# Films that contain gold: density of states near the Fermi level and work function

The table lists the density of states near the Fermi level and work function of 9 films that contain gold, calculated with r2SCAN in VASP. Structures: relaxed with PBE before these calculations.

| crystal | crystal structure | film | DOS within 0.2 eV of the Fermi level (states/eV per atom) | work function (eV) |
|---|---|---|---|---|
| LuAuSn(110) | half-Heusler | 7.1 Å | 0.90 | 4.315 |
| ScAu2(001) | I4/mmm | 8.8 Å | 0.84 | 4.787 |
| In2Au5(001) | – | 12 Å, In at the surface | 0.42 | 4.446 |
| LuInAu2(110) | Heusler | 7.4 Å | 0.51 | 4.101 |
| InAu(110) | P4/mmm | 8.0 Å | 0.29 | 4.447 |
| GaAu(100) | Pnma | 15.5 Å | 0.31 | 4.457 |
| AgAu2Pd(11-20) | P-6m2 | 8.7 Å | 0.49 | 4.736 |
| CoAuAs2(11-20) | P-3m1 | 7.7 Å | 0.58 | 5.028 |
| LuAuGe(11-20) | P6_3mc | 4.4 Å | 0.30 | 4.208 |

Sorting by density of states near the Fermi level gives no clear order in work function.